For 15 crystals that contain nitrogen we calculated the maximum zone-centre phonon frequency without LO shift, shear modulus and formation energy with PET-OMat-S, using UPET, and the results are collected in the table below.

| crystal | structure | max. phonon at Γ, no LO shift (cm⁻¹) | shear modulus (GPa) | formation energy (eV/atom) |
|---|---|---|---|---|
| Cu2NCl | C2 | 532.3 | 9.3 | 0.248 |
| Cu6Br3N | Fm-3m | 562.0 | 5.7 | 0.203 |
| In2SeN | R-3m | 194.5 | 37.7 | 0.075 |
| Ga6InN7 | R-3m | 598.2 | 119.3 | 0.029 |
| AlIn4P2N3 | R3m | 689.9 | 31.9 | −0.067 |
| Al2In6PN7 | Cm | 704.1 | 47.8 | −0.182 |
| TaNb3C2N2 | Cm | 691.5 | 66.4 | −0.712 |
| Ta3V3N4 | P4mm | 661.2 | 94.6 | −0.942 |
| TaNb2VN4 | R3m | 576.8 | 80.0 | −0.952 |
| HfTa3CN3 | Amm2 | 710.0 | 120.1 | −1.102 |
| Hf5GeN8 | I-4 | 792.3 | 31.4 | −1.274 |
| TiNbN2 | P-6m2 | 614.2 | 186.6 | −1.345 |
| Hf3V2N5 | Immm | 567.3 | 124.3 | −1.474 |
| Zr4CrN5 | Immm | 554.7 | 125.7 | −1.501 |
| Hf2TiNbN4 | Pmmm | 553.3 | 130.9 | −1.587 |

As a rule, though not in every case, the crystals with a higher formation energy are those with a lower shear modulus. Ga6InN7 and Hf5GeN8 run against this tendency. Although the formation energy of Ga6InN7 is higher, 0.029 eV/atom as against −1.274 eV/atom, its shear modulus (119.3 GPa) is higher than that of Hf5GeN8 (31.4 GPa). The mean shear modulus is 116.0 GPa among the 4 crystals that contain niobium and 68.0 GPa among those that do not.